Table of defect formation energy, maximum shift of a host atom and outward shift of the neighbours for point defects in crystals that contain tungsten

The defect formation energy, maximum shift of a host atom and outward shift of the neighbours given here for 9 point defects in crystals that contain tungsten are results of PET-MAD-S 1.6+D3(BJ) calculations carried out with UPET.

```
crystal    crystal structure                                                                         defect  defect formation energy (eV)  max. shift of a host atom (Å)  mean outward shift of neighbours (Å)
WMo3Se5S3               P3m1                               S-on-Se antisite (site 5 of 5), cell of 36 atoms                        −0.509                           0.05                                −0.044
W3MoSe7S                P3m1                                     Se vacancy (site 4 of 7), cell of 35 atoms                         3.396                           0.05                                −0.032
WMoSe4                 P-6m2  W-on-Mo antisite, +0.75% biaxial strain in the (0001) plane, cell of 24 atoms                         0.372                           0.01                                −0.005
W4MoSe5S5                 Cm                               Se-on-S antisite (site 4 of 5), cell of 30 atoms                         0.554                           0.05                                 0.012
W2Se3S                  P3m1                                             Se-on-S antisite, cell of 24 atoms                         0.522                           0.03                                 0.033
WMo3Se2S6               Pmm2                             S vacancy (next to 1 Mo and 2 W), cell of 23 atoms                         3.645                           0.08                                 0.040
WMoTeSe3                P3m1                              Te-on-Se antisite (site 3 of 3), cell of 24 atoms                         0.734                           0.05                                 0.050
WTeSe                 P6_3mc                                            Te-on-Se antisite, cell of 24 atoms                         0.781                           0.07                                 0.070
WMo3Se4S4               P3m1                              Se-on-Mo antisite (next to 6 S), cell of 36 atoms                         5.828                           0.14                                 0.109
```

The Se-on-Mo antisite in WMo3Se4S4 has the highest defect formation energy of the table, 5.828 eV, and the S-on-Se antisite in WMo3Se5S3 the lowest, −0.509 eV. A tendency is seen for the maximum shift of a host atom to be larger in crystals whose defect formation energy is higher. An exception is the Se-on-S antisite in W2Se3S: its defect formation energy is higher than that of the S-on-Se antisite in WMo3Se5S3 (0.522 eV against −0.509 eV), yet its maximum shift of a host atom is smaller (0.03 Å against 0.05 Å). Defect energies are given for neutral defects, with atoms exchanged with the pure elements.